Elastic constant C44, volume per atom and minimum optical phonon frequency in a set of crystals that contain silver

This section reports calculated values of the elastic constant C44, volume per atom and minimum optical phonon frequency for 15 crystals that contain silver. All calculations were carried out in UPET at the PET-MAD-S 1.6 level.

| crystal | structure | C44 (GPa) | volume per atom (Å³) | min. optical phonon at Γ (cm⁻¹) |
|---|---|---|---|---|
| CuAgIrRu | P3m1 | 52.45 | 14.2 | 58 |
| LiGaAg2 | Heusler | 54.86 | 15.7 | 99 |
| Cu2AgSn | F-43m | 26.01 | 15.8 | 83 |
| Al12CuAgIr2 | P3m1 | 19.40 | 15.8 | 43 |
| CuAgSn | R3m | 34.02 | 18.1 | 66 |
| ZrAg5 | P4/mmm | 55.32 | 18.3 | 62 |
| CuAgSn | I4/mmm | 6.18 | 18.4 | 62 |
| Sc2CuAg | P4mm | 49.57 | 19.0 | 117 |
| Ag2AuSn | F-43m | 27.19 | 19.0 | 63 |
| Ag4AsCl | R-3m | 0.82 | 20.2 | −27 |
| LiAl2AgS4 | I-4 | 30.73 | 20.6 | 67 |
| LuAgS2 | R-3m | 4.52 | 20.7 | 38 |
| MgAg4Sb2 | R-3m | 4.30 | 21.0 | 34 |
| MgAg2GeSe4 | I-4 | 17.38 | 25.8 | 23 |
| K5AgTe3 | P-62m | 0.68 | 43.8 | 34 |

The minimum optical phonon frequency and the elastic constant C44 show a broad tendency to go together. Crystals with a higher minimum optical phonon frequency mostly also have a higher elastic constant C44. Against this tendency, Cu2AgSn has a higher minimum optical phonon frequency than CuAgIrRu (83 cm⁻¹ and 58 cm⁻¹) but a lower elastic constant C44 (26.01 GPa and 52.45 GPa). The highest elastic constant C44 in the table belongs to ZrAg5 (55.32 GPa), whereas the lowest elastic constant C44 is found for K5AgTe3 (0.68 GPa). A similar minimum optical phonon frequency does not imply a similar elastic constant C44. For ZrAg5 and Ag2AuSn, the minimum optical phonon frequency is 62 cm⁻¹ and 63 cm⁻¹, respectively, while the elastic constant C44 is 55.32 GPa and 27.19 GPa. The phonon frequencies are listed in the table, where imaginary values are reported as negative numbers. Any such value implies that the structure is unstable in this configuration.